**Calculated shear modulus, transverse speed of sound and elastic constant C33 of crystals of space group P-4m2**

For 16 crystals of space group P-4m2, the shear modulus, transverse speed of sound and elastic constant C33 were computed with PBEsol. The program used was VASP 6.6.1. The table summarises the results.

| crystal | shear modulus (GPa) | transverse speed of sound (km/s) | C33 (GPa) |
|---|---|---|---|
| CsKMgSe2 | 8.75 | 1.579 | 45 |
| Mg4Te3Se | 12.26 | 1.822 | 46 |
| LiInSe2 | 13.71 | 1.740 | 41 |
| MgCdSe2 | 15.02 | 1.826 | 59 |
| AlAgTe2 | 16.33 | 1.738 | 67 |
| TlCuSe2 | 18.65 | 1.631 | 70 |
| ZnCd3S4 | 20.25 | 2.069 | 83 |
| Zn3CdSe4 | 24.26 | 2.109 | 84 |
| Zn4Te3Se | 24.77 | 2.091 | 73 |
| Al3InSb4 | 26.51 | 2.391 | 74 |
| Ca2CdSe2F2 | 29.22 | 2.490 | 96 |
| Co2NCl | 31.06 | 2.333 | 263 |
| In2PN | 35.50 | 2.497 | 117 |
| Be4Te3Se | 42.99 | 2.939 | 104 |
| Gd2O3 | 45.90 | 2.464 | 199 |
| Zr3HfO8 | 75.00 | 3.209 | 319 |

Of the crystals in the table, Zr3HfO8 has the highest transverse speed of sound, 3.209 km/s, and CsKMgSe2 has the lowest, 1.579 km/s. In most cases, a crystal whose transverse speed of sound is higher also has a shear modulus that is higher. Not every crystal fits this picture. For Mg4Te3Se the transverse speed of sound is 1.822 km/s, which is higher than the 1.631 km/s of TlCuSe2, but for TlCuSe2 the shear modulus is 18.65 GPa, and that of Mg4Te3Se, 12.26 GPa, is lower. Averaged over the 3 crystals that contain magnesium, the transverse speed of sound comes to 1.742 km/s, compared with 2.285 km/s for the others.